Point defects in crystals that contain silicon: calculated maximum shift of a host atom and defect formation energy

Using GPAW at the PBEsol level, we have calculated the maximum shift of a host atom and defect formation energy of 16 point defects in crystals that contain silicon. The results are collected in the table below.

| crystal | crystal structure | defect | max. shift of a host atom (Å) | defect formation energy (eV) |
|---|---|---|---|---|
| SiC | Cmc2_1 | Si interstitial, +2% biaxial strain in the (11-20) plane, cell of 33 atoms | 0.20 | 8.96 |
| SiGeO4 | Cmmm | O vacancy (next to 2 Ge and 1 Si), −1.5% biaxial strain in the (001) plane, cell of 23 atoms | 0.18 | 4.88 |
| W2MoSi6 | C222 | Si-on-Mo antisite, cell of 36 atoms | 0.05 | 4.68 |
| TaSiC2 | R3m | Ta vacancy, cell of 27 atoms | 0.08 | 3.79 |
| Si4SnC5 | P3m1 | C vacancy (site 2 of 5), cell of 39 atoms | 0.17 | 3.65 |
| SiGe | Cm | Ge interstitial, cell of 33 atoms | 0.21 | 3.28 |
| Cr2MoSi6 | C222 | Mo vacancy, cell of 35 atoms | 0.13 | 3.11 |
| Si2GeSn | P-4m2 | Sn interstitial, +2% biaxial strain in the (001) plane, cell of 33 atoms | 2.54 | 2.71 |
| SiSnC2 | P3m1 | C vacancy (site 5 of 6), cell of 35 atoms | 0.43 | 2.57 |
| Si2Ge | P3m1 | Si vacancy (site 8 of 8), cell of 47 atoms | 0.39 | 2.29 |
| MoSi2 | P6_222 | Mo-on-Si antisite, cell of 27 atoms | 0.08 | 2.19 |
| WSiC2 | P3m1 | C vacancy (next to 4 Si), −0.5% biaxial strain in the (0001) plane, cell of 31 atoms | 0.62 | 2.12 |
| Si3Ge | Imm2 | H interstitial, +1% biaxial strain in the (010) plane, cell of 33 atoms | 0.44 | 1.25 |
| Si | diamond | Cu interstitial, cell of 55 atoms | 0.07 | 1.23 |
| SiGe2Sn | Pm | Li interstitial, cell of 25 atoms | 0.08 | -0.14 |
| SiGe7 | P3m1 | Si-on-Ge antisite (site 7 of 7), cell of 32 atoms | 0.04 | -0.16 |

The data provide no clear evidence of a correlation between the maximum shift of a host atom and the defect formation energy. Averaged over the 4 crystals that contain tin, the maximum shift of a host atom is 0.81 Å. For the other crystals the mean is 0.21 Å. Values of the maximum shift of a host atom range from 0.04 Å for the Si-on-Ge antisite in SiGe7 to 2.54 Å for the Sn interstitial in Si2GeSn. All defects are treated as neutral, and their energies refer to atoms exchanged with the pure elements.